We calculated the band gap, ionisation energy and electron affinity of 10 films with (001) faces with PBE+D3 in CP2K 2026.2 and give the results in the table. All structures used here come from an earlier relaxation with PBE.

```
crystal        crystal structure                    film  band gap (eV)  ionisation energy (eV)  electron affinity (eV)
Si5Se2O8(001)                  –  9 Å, Se at the surface          2.374                   6.434                    4.06
AlPO4(001)                  P2_1                   9.0 Å          3.702                   7.808                    4.11
SrSnO3(001)                 Pnma                   5.8 Å          1.893                   5.267                    3.37
KClO4(001)                  Pnma                   3.7 Å          5.388                   7.216                    1.83
SiO2(001)                      –   9 Å, O at the surface          3.508                   8.111                    4.60
ZnAs(001)                   Pbca                   7.6 Å          0.853                   4.753                    3.90
SiGeO4(001)                 P2_1                  21.4 Å          2.648                   8.176                    5.53
Si5Te2O8(001)                  –  9 Å, Te at the surface          1.515                   5.561                    4.05
AgP2(001)                 P2_1/c                  14.5 Å          0.299                   5.289                    4.99
Si5S2O8(001)                   –   9 Å, S at the surface          2.826                   7.070                    4.24
```

- As a tendency, the crystals with the higher ionisation energies are also those with the larger band gaps, with some exceptions.
- Compare SiGeO4(001) and KClO4(001): the ionisation energy is 8.176 eV for SiGeO4(001) and 7.216 eV for KClO4(001), while the band gap is 2.648 eV and 5.388 eV. So here the higher ionisation energy goes with the smaller band gap.
- The ionisation energy ranges from 4.753 eV for ZnAs(001) up to 8.176 eV for SiGeO4(001).